## Lattice parameter c and Fermi velocity of crystals of the NiAs type

Calculations with PBE in Quantum ESPRESSO were performed for 12 crystals of the NiAs type, and the resulting lattice parameter c and Fermi velocity are collected in the table below. The mean atomic mass is included for reference. It is obtained from the formula, not from the calculations.

| crystal | c (Å) | mean atomic mass (u) | mean Fermi velocity (×10⁵ m/s) |
|---|---|---|---|
| CrSb | 5.8788 | 86.88 | 4.7 |
| CoTe | 5.3066 | 93.27 | 3.3 |
| AgAu | 5.4883 | 152.42 | 8.2 |
| CuRh | 8.5909 | 83.23 | 2.8 |
| BiSb | 7.8200 | 165.37 | 6.4 |
| RhTe | 5.7023 | 115.25 | 5.4 |
| NiBi | 5.2441 | 133.84 | 5.9 |
| MnPd | 8.5348 | 80.68 | 4.9 |
| CaSi | 9.0585 | 34.08 | 9.2 |
| CdTe | 7.1471 | 120.00 | 4.5 |
| FePd | 8.6978 | 81.13 | 3.5 |
| WC | 5.7552 | 97.93 | 4.0 |

As a rule, the crystals with the higher mean atomic mass are those with the smaller lattice parameter c. BiSb and CoTe run against this tendency. Although BiSb has the higher mean atomic mass (165.37 u, compared with 93.27 u for CoTe), its lattice parameter c of 7.8200 Å is larger than the 5.3066 Å of CoTe. In this set, the lattice parameter c is largest for CaSi and smallest for NiBi, with values of 9.0585 Å and 5.2441 Å.